### Computed transverse speed of sound and maximum zone-centre phonon frequency without LO shift for a set of crystals of space group P3m1 that contain sulfur

Listed here are 8 crystals of space group P3m1 that contain sulfur together with their transverse speed of sound and maximum zone-centre phonon frequency without LO shift, as calculated in LAMMPS 22 Jul 2025 at the Stillinger-Weber level. No calculation is needed for the mean atomic mass, which is determined by the formula.

```
crystal,mean atomic mass (u),transverse speed of sound (km/s),"max. phonon at Γ, no LO shift (cm⁻¹)"
Hg4SeS3,122.2,1.7,344.8
Cd3Hg3SeS5,98.2,2.2,374.0
CdHgS2,94.3,2.3,370.4
Zn5HgSe2S4,67.8,2.4,455.8
Zn2Cd2TeSe2S,84.1,2.4,416.0
Zn4SeS3,54.6,2.5,464.8
Zn6TeSe4S,72.3,2.5,426.4
Cd4SeS3,78.1,2.8,375.4
```

Of the crystals listed, Zn4SeS3 has the highest maximum zone-centre phonon frequency without LO shift (464.8 cm⁻¹) and Hg4SeS3 the lowest (344.8 cm⁻¹). On the whole, the mean atomic mass tends to be lower where the maximum zone-centre phonon frequency without LO shift is higher. The tendency does not hold for Cd3Hg3SeS5 and CdHgS2. Although Cd3Hg3SeS5 has a higher maximum zone-centre phonon frequency without LO shift (374.0 cm⁻¹, against 370.4 cm⁻¹ for CdHgS2), its mean atomic mass of 98.2 u is higher than the 94.3 u of CdHgS2. Along the series Zn4SeS3 464.8 cm⁻¹, Cd4SeS3 375.4 cm⁻¹, Hg4SeS3 344.8 cm⁻¹, in which one element is replaced by the next down its group, the maximum zone-centre phonon frequency without LO shift falls at each step. Some of the crystals here exist only on paper, and calculations of this sort cannot show which of them can be made.